**Formation energy and volume per atom for a set of crystals of space group R3m**

This table gives calculated values of formation energy and volume per atom for 13 crystals of space group R3m. The calculations were done with PET-OMat-S in UPET. The mean atomic mass is fixed by the formula alone, so it does not depend on the calculations. Whether every one of these crystals can be made is not something these calculations reveal, and some exist only on paper.

| crystal | mean atomic mass (u) | formation energy (eV/atom) | volume per atom (Å³) |
|---|---|---|---|
| VMo2Si2N5 | 36.90 | -0.45 | 9.02 |
| Zr2Nb3C2N3 | 52.72 | -1.12 | 11.69 |
| AlBAsN | 31.68 | -0.58 | 12.68 |
| Al2In3N5 | 46.85 | -0.44 | 13.82 |
| TiVSi | 42.30 | -0.09 | 15.73 |
| NaVS2 | 34.51 | -1.01 | 18.38 |
| Si4Sn | 46.21 | 0.13 | 23.17 |
| Mg4CdTeS4 | 46.55 | -1.16 | 25.50 |
| KScTeS | 60.93 | -1.48 | 27.81 |
| MnHgSe2 | 103.37 | -0.29 | 28.12 |
| CdHgSeS | 106.01 | -0.38 | 28.43 |
| CoSnSb2 | 105.29 | 0.22 | 28.76 |
| In5Sb3AsP | 104.53 | -0.12 | 33.09 |

The volume per atom ranges from 9.02 Å³ for VMo2Si2N5 up to 33.09 Å³ for In5Sb3AsP. In most cases, a crystal whose mean atomic mass is higher also has a larger volume per atom. Compared with NaVS2, Zr2Nb3C2N3 has the higher mean atomic mass (52.72 u against 34.51 u), yet its volume per atom of 11.69 Å³ is smaller than the 18.38 Å³ of NaVS2.